The table lists the mean nearest-neighbour distance and density of 14 crystals that contain oxygen, calculated with PET-OMat-S in UPET 0.3.1. Unlike the other columns, the mean atomic mass is not calculated but taken from the formula.

| crystal | structure | mean nearest-neighbour distance (Å) | mean atomic mass (u) | density (g/cm³) |
|---|---|---|---|---|
| Na2CO3 | P6_3/mmc | 1.70 | 17.66 | 2.3 |
| LiMnPO4 | R-3 | 1.67 | 22.41 | 3.0 |
| KNbSO2 | P4mm | 2.22 | 39.21 | 3.4 |
| TaVFe2O8 | Amm2 | 1.83 | 39.30 | 5.0 |
| CaTi2PbO6 | Pmm2 | 1.97 | 43.90 | 5.4 |
| ZrHfSi2O8 | I-4m2 | 1.72 | 37.82 | 5.7 |
| SrRuO3 | P4/mmm | 2.15 | 47.34 | 6.3 |
| SrHgO2 | R-3m | 2.14 | 80.05 | 6.3 |
| Ba2GeO4 | I4/mmm | 2.18 | 58.76 | 6.3 |
| Sr2MgReO6 | I4/m | 2.09 | 48.17 | 6.3 |
| SrEuO2 | P2/m | 2.55 | 67.89 | 6.6 |
| HfNb2O6 | P4_2/mnm | 2.04 | 51.14 | 6.8 |
| SnPbSeO2 | P4/mmm | 2.39 | 87.38 | 7.7 |
| Ru3WO8 | P2/m | 1.96 | 51.25 | 7.7 |

A higher mean atomic mass mostly goes with a larger mean nearest-neighbour distance in this table. Against this tendency, Ru3WO8 has a higher mean atomic mass than KNbSO2 (51.25 u against 39.21 u) and still a smaller mean nearest-neighbour distance (1.96 Å against 2.22 Å). Of all the crystals listed, SrEuO2 has the largest mean nearest-neighbour distance (2.55 Å) and LiMnPO4 the smallest (1.67 Å).

These results say nothing about whether every crystal listed can actually be made. Some are known only on paper.